# Films that contain copper and their mean nearest-neighbour distance and work function

The numbers below are calculated, not measured. They give mean nearest-neighbour distance and work function for 11 films that contain copper, from PBE runs in VASP 6.6.1.

```
crystal,crystal structure,film,mean nearest-neighbour distance (Å),work function (eV)
Co3NiCu(010),Imm2,3.5 Å,2.381,4.69
Al2Cu3(001),C2/m,8.6 Å,2.503,4.30
Ni2CuSn(100),Ama2,4.3 Å,2.520,4.54
ZnNiCuPt(110),Pmm2,8.7 Å,2.571,5.01
Cu2Rh3Re5(110),–,"10 Å, Cu at the surface",2.596,4.61
CuAuSn2(010),Imm2,5.3 Å,2.691,4.35
Cu2Ag(0001),–,"7 Å, Cu at the surface",2.723,4.50
Zr2CuOs(110),P4/mmm,6.9 Å,2.748,4.00
SrCu2Sb2(100),P4/nmm,9.2 Å,2.756,4.02
K2CuAs(010),Cmcm,19.1 Å,2.827,2.71
Zr4CuHg(101),P4/mmm,9.3 Å,2.932,3.32
```

Of all these crystals, Zr4CuHg(101) has the largest mean nearest-neighbour distance and Co3NiCu(010) the smallest. The values are 2.932 Å and 2.381 Å. Work function and mean nearest-neighbour distance tend to go opposite ways. Where the work function is larger, the mean nearest-neighbour distance is usually smaller. The trend breaks for Cu2Rh3Re5(110) and Al2Cu3(001). Their work functions are 4.61 eV and 4.30 eV, their mean nearest-neighbour distances 2.596 Å and 2.503 Å. So Cu2Rh3Re5(110) has the larger work function but a larger mean nearest-neighbour distance.